Listed here are 13 crystals that contain arsenic together with their elastic constant C33 and volume per atom, each obtained from a MACE-MPA-0+D3(BJ) calculation in MACE.

```
crystal              C33 (GPa)  volume per atom (Å³)
SbAsTe2Se (R3m)             18                  27.8
CuBiAsCl (R3m)              29                  26.8
In8As7P (I-42m)             75                  28.3
Ba2Ca2BiAsS (I4mm)          79                  33.4
In6SbAs5 (P3m1)             92                  29.7
Sr2Ca2As2O (I4/mmm)         94                  25.5
In5As3P2 (R3m)             110                  27.6
Al4SbAsP2 (P-42m)          123                  22.6
Al2SbAs (R3m)              126                  25.5
Ca3Ag3As2P (P-62m)         129                  20.3
BeSnAs2 (R3m)              136                  22.1
Ga2AsP (R3m)               149                  21.5
Ga4SbAs2P (P3m1)           155                  23.7
```

The elastic constant C33 is highest for Ga4SbAs2P and lowest for SbAsTe2Se, with values of 155 GPa and 18 GPa. The elastic constant C33 and the volume per atom tend to move in opposite directions: a higher elastic constant C33 usually comes with a smaller volume per atom. Not every pair follows the pattern. For Ba2Ca2BiAsS and SbAsTe2Se, the elastic constants C33 are 79 GPa and 18 GPa, so Ba2Ca2BiAsS has the higher elastic constant C33, yet the volumes per atom are 33.4 Å³ and 27.8 Å³, and the volume per atom of Ba2Ca2BiAsS is the larger one. Among the 6 crystals that contain phosphorus, the elastic constant C33 averages 124 GPa, while the others average 82 GPa.